### Computed Fermi velocity, mean nearest-neighbour distance and density of states near the Fermi level of crystals that contain zinc

The table below lists the Fermi velocity, mean nearest-neighbour distance and density of states near the Fermi level of 9 crystals that contain zinc, calculated with revPBE in SIESTA 5.4.2.

\begin{tabular}{lrrr}
\hline
crystal & mean Fermi velocity (×10⁵ m/s) & mean nearest-neighbour distance (Å) & DOS within 0.2 eV of the Fermi level (states/eV per atom) \\
\hline
Ti2ZnPt (P4mm) & 3.2 & 2.72 & 0.624 \\
ScZn2Ru (Heusler) & 3.3 & 2.74 & 1.094 \\
Hf2ZnPt (P4mm) & 4.0 & 2.82 & 0.588 \\
ZnAl2Pd (Heusler) & 7.7 & 2.71 & 0.491 \\
Zn2PbAs (Pm) & 8.2 & 2.81 & 0.408 \\
Zn2PbSb (Pm) & 9.3 & 2.83 & 0.396 \\
Zn2PbBi (Pm) & 9.4 & 2.85 & 0.409 \\
LiZn (CsCl type) & 10.9 & 2.67 & 0.306 \\
ZnCd (WC type) & 12.1 & 3.00 & 0.305 \\
\hline
\end{tabular}

In most cases, the crystals with the higher Fermi velocity showed the lower density of states near the Fermi level. Against the tendency, ScZn2Ru shows a higher Fermi velocity than Ti2ZnPt (3.3 ×10⁵ m/s vs. 3.2 ×10⁵ m/s), while its density of states near the Fermi level is higher (1.094 states/eV per atom vs. 0.624 states/eV per atom). The highest Fermi velocity in the table belonged to ZnCd, at 12.1 ×10⁵ m/s, and the lowest to Ti2ZnPt, at 3.2 ×10⁵ m/s.